### Films that contain germanium: calculated band gap and ionisation energy

The values of band gap and ionisation energy below were calculated, not measured. They cover 17 films that contain germanium and were obtained with SCAN in VASP 6.6.1. The crystal structures were relaxed beforehand with PBEsol.

```
crystal,crystal structure,film,band gap (eV),ionisation energy (eV)
Cu2GeSe3(010),Cc,17.6 Å,0.2,5.005
GeTe(11-20),R3m,4.2 Å,0.4,4.477
Mg2Ge(111),antifluorite,18.4 Å,0.6,3.305
SiGe(010),Imm2,"12.9 Å, H-capped",0.7,4.570
Ge3TeSeS(010),Cm,7.9 Å,0.9,4.987
GeSnO4(100),Cmmm,12.9 Å,1.1,8.348
MgGeAs2(010),Pna2_1,8.4 Å,1.3,5.447
SiGeSn2O8(100),Cmm2,9.6 Å,1.3,7.330
MgGeN2(11-20),P3m1,6.4 Å,1.3,5.289
Si2GeN4(100),P2_1/m,13.5 Å,1.4,7.123
GeSnN2(010),Ima2,7.7 Å,1.5,4.859
Ge3N4(0001),P6_3/m,6.2 Å,1.5,6.494
CdGeSnO4(010),–,"10 Å, Ge at the surface",1.8,6.324
GeO2(001),Pbcn,9.6 Å,2.9,7.987
SiGeO4(110),I4_1md,6.5 Å,3.6,8.931
RbGeCl3(100),P2_1/m,5.5 Å,4.3,6.618
ZrGeO4(001),I4_1/a,10.5 Å,4.4,7.911
```

The band gap ranges from 0.2 eV for Cu2GeSe3(010) to 4.4 eV for ZrGeO4(001). As a tendency, a higher ionisation energy goes with a larger band gap. One exception involves GeSnO4(100) and CdGeSnO4(010). Of the two, GeSnO4(100) has the higher ionisation energy, 8.348 eV to 6.324 eV. Its band gap, at 1.1 eV, is smaller than the 1.8 eV of CdGeSnO4(010). The 6 crystals that contain oxygen have a mean band gap of 2.5 eV. The others average 1.3 eV.